This covers 12 crystals that contain molybdenum. The net spin moment per atom and Fermi velocity in the table were all obtained from PBEsol calculations in FLEUR. The crystal structures were relaxed beforehand with a different method, PBE.

```
crystal	structure	net moment per atom (μB)	mean Fermi velocity (×10⁵ m/s)
CoMoSi	half-Heusler	0.000	1.774
TiMoCN	P3m1	0.028	2.610
Ti2FeMo	P2/m	0.072	3.061
RuMo	CsCl type	0.138	3.138
CoNi2Mo	F-43m	0.201	1.810
AlCu2Mo	F-43m	0.301	2.581
CoRu2Mo	P-6m2	0.372	3.515
MnMoP2	P-3m1	0.385	3.792
NiMoSi	half-Heusler	0.442	2.006
CrMoC2	P4/mmm	0.460	3.417
MnMoN2	P-6m2	0.720	1.800
Co3Mo	P-6m2	1.008	3.074
```

The largest net spin moment per atom here belongs to Co3Mo, at 1.008 μB. The smallest net spin moment per atom belongs to CoMoSi, at 0.000 μB. The net spin moment per atom and the Fermi velocity don't appear to be related in any obvious way here.